This table holds calculated formation energy and mean nearest-neighbour distance for 14 crystals of two elements. The method was MACE-MPA-0+D3(BJ), and the program was MACE 0.3.16. Mean atomic mass needs no calculation and is derived from the formula.

<table>
<tr><th>crystal</th><th>mean atomic mass (u)</th><th>formation energy (eV/atom)</th><th>mean nearest-neighbour distance (Å)</th></tr>
<tr><td>NaO (P-62m)</td><td>19.5</td><td>-1.3110</td><td>1.9605</td></tr>
<tr><td>SiGe7 (P3m1)</td><td>67.1</td><td>0.0103</td><td>2.4344</td></tr>
<tr><td>ZnS (zinc blende)</td><td>48.7</td><td>-0.8726</td><td>2.3304</td></tr>
<tr><td>SiO2 (fluorite)</td><td>20.0</td><td>-1.9518</td><td>1.9695</td></tr>
<tr><td>BaS2 (C2/c)</td><td>67.2</td><td>-1.5697</td><td>2.4694</td></tr>
<tr><td>HfS2 (Pca2_1)</td><td>80.9</td><td>-1.5804</td><td>2.4823</td></tr>
<tr><td>CO2 (P3_121)</td><td>14.7</td><td>-0.9478</td><td>1.3963</td></tr>
<tr><td>SiO2 (P6_222)</td><td>20.0</td><td>-2.9892</td><td>1.6177</td></tr>
<tr><td>SiC (wurtzite)</td><td>20.0</td><td>-0.3136</td><td>1.8881</td></tr>
<tr><td>SiO2 (C222_1)</td><td>20.0</td><td>-2.9864</td><td>1.6186</td></tr>
<tr><td>H2O (P4_2nm)</td><td>6.0</td><td>-1.1974</td><td>0.9896</td></tr>
<tr><td>SnO2 (I4_1/amd)</td><td>50.2</td><td>-1.8344</td><td>2.0642</td></tr>
<tr><td>TiO2 (P6_422)</td><td>26.6</td><td>-3.0829</td><td>1.8191</td></tr>
<tr><td>TiO2 (P4_2/nmc)</td><td>26.6</td><td>-3.1035</td><td>1.8848</td></tr>
</table>

Mean atomic mass and mean nearest-neighbour distance tend to rise together in this table. An exception is TiO2 (P6_422). Its mean atomic mass, 26.6 u, is higher than that of NaO, 19.5 u, but its mean nearest-neighbour distance, 1.8191 Å, is smaller than the 1.9605 Å of NaO. At the ends of the mean nearest-neighbour distance range stand H2O, with 0.9896 Å, and HfS2, with 2.4823 Å.